For 7 sheets that contain oxygen, the band gap, electron affinity and ionisation energy were computed with PBE0@PBE using GPAW 26.7.0, and the results are collected in the following table. Prior to these calculations, the structures had been relaxed using r2SCAN+D3(BJ).

```json
[
  {"crystal": "PbO", "form": "3 layers", "band gap (eV)": 3.92, "electron affinity (eV)": 2.0, "ionisation energy (eV)": 5.9},
  {"crystal": "CaH2O2", "form": "single layer", "band gap (eV)": 6.08, "electron affinity (eV)": 0.6, "ionisation energy (eV)": 6.7},
  {"crystal": "AlHO2", "form": "3 layers", "band gap (eV)": 6.70, "electron affinity (eV)": 0.6, "ionisation energy (eV)": 7.3},
  {"crystal": "MgH2O2", "form": "2 layers", "band gap (eV)": 5.69, "electron affinity (eV)": 0.5, "ionisation energy (eV)": 6.2},
  {"crystal": "AgNO2", "form": "3 layers", "band gap (eV)": 3.04, "electron affinity (eV)": 4.8, "ionisation energy (eV)": 7.8},
  {"crystal": "Ge2CO2", "form": "5 layers", "band gap (eV)": 3.63, "electron affinity (eV)": 5.1, "ionisation energy (eV)": 8.7},
  {"crystal": "BiClO", "form": "single layer", "band gap (eV)": 4.47, "electron affinity (eV)": 4.0, "ionisation energy (eV)": 8.5}
]
```

A broad positive relation between electron affinity and ionisation energy is observed: a larger electron affinity mostly goes with a higher ionisation energy. This does not hold for PbO compared with CaH2O2. With a larger electron affinity, 2.0 eV versus 0.6 eV, PbO nonetheless has a lower ionisation energy, 5.9 eV versus 6.7 eV. The mean ionisation energy is 6.7 eV among the 3 crystals that contain hydrogen and 7.7 eV among those that do not.